For 7 sheets that contain tellurium, the work function and density of states near the Fermi level were calculated with LDA using GPAW. The results are tabulated below. All structures were taken from prior relaxations with PBE+D3(BJ).

| crystal | form | work function (eV) | DOS within 0.2 eV of the Fermi level (states/eV per atom) |
|---|---|---|---|
| PtTe | 2 layers | 4.8 | 0.468 |
| TiTe2 | 3 layers | 5.0 | 0.472 |
| ZrTe2 | parallel, Te over a deeper Te | 5.2 | 0.326 |
| ZrHfTe2Se2 | single layer | 5.2 | 0.200 |
| In2Te3 | 3 layers | 5.5 | 0.356 |
| TaTe2 | 2 layers | 4.7 | 0.627 |
| SiTe2 | 3 layers | 5.0 | 0.486 |

Crystals with a larger work function mostly had a lower density of states near the Fermi level. In2Te3 and ZrHfTe2Se2 went against this tendency. In2Te3 had the larger work function (5.5 eV against 5.2 eV), yet its density of states near the Fermi level (0.356 states/eV per atom) was higher than that of ZrHfTe2Se2 (0.200 states/eV per atom). TaTe2 had the highest density of states near the Fermi level, at 0.627 states/eV per atom, and ZrHfTe2Se2 the lowest, at 0.200 states/eV per atom.